### Volume per atom, formation energy and lattice parameter c for a set of crystals of space group I-42d that contain arsenic

Listed below are the calculated volume per atom, formation energy and lattice parameter c of 8 crystals of space group I-42d that contain arsenic. The calculations were done with AM05 in VASP.

| crystal | volume per atom (Å³) | formation energy (eV/atom) | c (Å) |
|---|---|---|---|
| CdPbAs2 | 29.9 | 0.0549 | 12.425 |
| CdSnAs2 | 28.2 | −0.1071 | 12.042 |
| CdGeAs2 | 25.3 | −0.0670 | 11.372 |
| CdSiAs2 | 23.9 | −0.1078 | 10.999 |
| MgSiAs2 | 23.5 | −0.2792 | 10.642 |
| CaSiAs2 | 23.6 | −0.5532 | 8.042 |
| SiPbAs2 | 24.3 | 0.0421 | 8.041 |
| SiSnAs2 | 23.3 | 0.0885 | 7.954 |

At the two ends of the range in lattice parameter c are CdPbAs2, with 12.425 Å, and SiSnAs2, with 7.954 Å. Looking down the table, one sees that the lattice parameter c mostly follows the volume per atom: crystals with a larger volume per atom usually have a larger lattice parameter c. SiPbAs2 is an exception to this trend: its volume per atom is larger than that of MgSiAs2 (24.3 Å³ against 23.5 Å³), yet its lattice parameter c is smaller (8.041 Å against 10.642 Å). The volume per atom hardly distinguishes MgSiAs2 (23.5 Å³) from SiSnAs2 (23.3 Å³), but the lattice parameter c does: 10.642 Å against 7.954 Å.